# Poisson's ratio, lattice parameter c and elastic constant C12 of crystals of space group P6_3/m

The values of Poisson's ratio, lattice parameter c and elastic constant C12 shown here for 7 crystals of space group P6_3/m were obtained from calculations with PBEsol, run in the unnamed code.

```
crystal	Poisson's ratio	c (Å)	C12 (GPa)
Nb3Te4	0.24	3.594	34
Nb3Se4	0.25	3.429	41
Ti4Al3	0.26	4.489	69
Nb3S4	0.27	3.344	50
Si3N4	0.29	2.910	190
Si3As3N	0.30	3.832	48
Sn3N4	0.37	3.436	109
```

In Poisson's ratio, the table spans from Nb3Te4, at 0.24, up to Sn3N4, at 0.37. As a rule, though not without exceptions, the Poisson's ratio is higher for crystals whose elastic constant C12 is higher. The comparison of Ti4Al3 with Si3As3N runs against the tendency: the elastic constant C12 of Ti4Al3 is higher (69 GPa against 48 GPa), whereas its Poisson's ratio is lower (0.26 against 0.30). In the series Nb3S4 0.27, Nb3Se4 0.25, Nb3Te4 0.24, only one element changes, moving down a group of the periodic table, and the Poisson's ratio falls at each step. Separating the table into crystals that contain nitrogen and those that do not gives mean Poisson's ratios of 0.32 for the 3 in the first group and 0.26 for the rest.